Calculated gap between filled and empty levels and maximum atomic spin moment, point defects in crystals that contain silicon

For 10 point defects in crystals that contain silicon, the gap between filled and empty levels and maximum atomic spin moment were calculated with LAK in VASP and collected in the table below. All crystal structures came from an earlier relaxation with r2SCAN.

```
crystal	crystal structure	defect	gap between filled and empty levels (eV)	max. spin moment of an atom (μB)
KAlSiO4	P31c	25% Ba	0.000	0.1
Mg2SiSnO6	R3	Ga-doped, cell of 40 atoms	0.000	0.1
SiS2	I-42d	Sb-doped, cell of 24 atoms	0.316	0.1
Si3GeO8	C2	B-doped, cell of 24 atoms	0.343	0.3
LaTaSi2O8	I-4m2	La vacancy, cell of 47 atoms	0.000	0.3
SiGe2Sn3N8	Imm2	N interstitial, cell of 29 atoms	0.364	0.5
Ti5SiN8	I-4	Ti vacancy (site 1 of 2), cell of 27 atoms	0.232	0.5
Si2GeSnO8	Cmm2	Si vacancy (site 2 of 2), cell of 23 atoms	0.000	0.6
MgSiO3	C2/c	Au-doped, cell of 40 atoms	1.067	0.6
ZrSiO4	I4_1/a	Zr vacancy, cell of 23 atoms	0.000	0.9
```

The maximum atomic spin moment and the gap between filled and empty levels showed no clear relation in this table.